Calculated with PET-MAD-S 1.6 in UPET, the minimum optical phonon frequency and elastic constant C44 of 12 crystals of space group P-6m2 that contain titanium are collected in the table below.

\begin{tabular}{lrr}
\hline
crystal & min. optical phonon at Γ (cm⁻¹) & C44 (GPa) \\
\hline
TiW2CN2 & 122.32 & 203 \\
TiNbAlC & 93.71 & 139 \\
Ti4InGeC2 & 77.82 & 110 \\
Ti7NbS8 & 149.19 & 106 \\
ZrTi7S8 & 149.38 & 99 \\
TiAl2Cu & 123.62 & 83 \\
TiAl2Rh & 120.80 & 75 \\
Sc2TiAgN4 & 93.39 & 73 \\
TiTaAl6 & 65.35 & 47 \\
KTiPBr2 & 77.65 & 24 \\
La2TiS2N2 & 41.16 & 9 \\
BaLu2Ti & 12.43 & 3 \\
\hline
\end{tabular}

- At the top of the elastic constant C44 range sits TiW2CN2 with 203 GPa. At the bottom is BaLu2Ti with 3 GPa.
- Crystals with a higher elastic constant C44 mostly have a higher minimum optical phonon frequency as well, though not in every case.
- Compare TiW2CN2 with ZrTi7S8. The elastic constant C44 of TiW2CN2 is higher (203 GPa against 99 GPa), yet its minimum optical phonon frequency (122.32 cm⁻¹) is lower than that of ZrTi7S8 (149.38 cm⁻¹).
- Averaged over the 3 crystals that contain carbon, the elastic constant C44 is 151 GPa, against 58 GPa for the rest.